Calculations with r2SCAN+rVV10 in the unnamed code were carried out for 8 crystals of three elements. The table gives the resulting Poisson's ratio, formation energy and bulk modulus.

| crystal | Poisson's ratio | formation energy (eV/atom) | bulk modulus (GPa) |
|---|---|---|---|
| ZrPtSe4 (P2/m) | 0.262 | -0.91 | 35.44 |
| Pb3I5Br (P3m1) | 0.303 | -1.04 | 14.64 |
| Mo3Te5Se (R3) | 0.246 | -0.28 | 38.39 |
| Y2Si2O7 (C2/m) | 0.319 | -3.56 | 149.47 |
| MgGeO3 (R-3) | 0.260 | -2.41 | 192.38 |
| W4Te3S5 (Cm) | 0.211 | -0.62 | 48.92 |
| W2Te3S (Cm) | 0.192 | -0.28 | 41.85 |
| Ge2SeS (Pmc2_1) | 0.205 | -0.27 | 29.82 |

At the two ends of the range in formation energy are Y2Si2O7, with -3.56 eV/atom, and Ge2SeS, with -0.27 eV/atom. In general, the Poisson's ratio is lower where the formation energy is higher, with some exceptions. The tendency does not hold for ZrPtSe4 and MgGeO3: with -0.91 eV/atom the formation energy of ZrPtSe4 is higher than the -2.41 eV/atom of MgGeO3, while the Poisson's ratio of ZrPtSe4, 0.262, is higher than that of MgGeO3, 0.260.